# A table of work function and density of states near the Fermi level for films with (111) faces

The 16 films with (111) faces in the table were treated with r2SCAN in GPAW, and their work function and density of states near the Fermi level are given as calculated. The calculations rest on structures relaxed earlier with PBE.

\begin{tabular}{lrrrr}
\hline
crystal & crystal structure & film & work function (eV) & DOS within 0.2 eV of the Fermi level (states/eV per atom) \\
\hline
MnBe3B2(111) & – & 11 Å, Mn at the surface & 3.595 & 0.37 \\
TiH2(111) & – & 8 Å, H at the surface & 4.094 & 0.64 \\
Zr9AlTl2(111) & – & 8 Å, Tl at the surface & 4.145 & 1.58 \\
Ga2Au(111) & – & 7 Å, Ga at the surface & 4.213 & 0.40 \\
NbZn3(111) & – & 9 Å, Zn at the surface & 4.260 & 0.62 \\
AlGaAu(111) & – & 7 Å, Al at the surface & 4.302 & 0.40 \\
W(111) & bcc & 7.4 Å & 4.306 & 0.94 \\
Ag(111) & fcc & 21.5 Å & 4.374 & 0.28 \\
Be2B(111) & antifluorite & 10.6 Å & 4.544 & 0.29 \\
HfRh3(111) & Cu3Au type & 6.8 Å & 4.632 & 1.04 \\
NiSi2(111) & fluorite & 15.7 Å & 4.708 & 0.31 \\
Cu(111) & – & 10 Å, Cu at the surface & 4.845 & 0.31 \\
Nb2Zn3Ir3(111) & – & 9 Å, Ir at the surface & 5.085 & 0.65 \\
Pd(111) & fcc & 4.6 Å & 5.216 & 2.19 \\
Au(111) & fcc & 7.2 Å & 5.228 & 0.30 \\
CoSi2(111) & fluorite & 18.6 Å & 5.236 & 0.47 \\
\hline
\end{tabular}

No consistent trend links the work function to the density of states near the Fermi level here. Pd(111) has the highest density of states near the Fermi level in the table, at 2.19 states/eV per atom, and Ag(111) the lowest, at 0.28 states/eV per atom.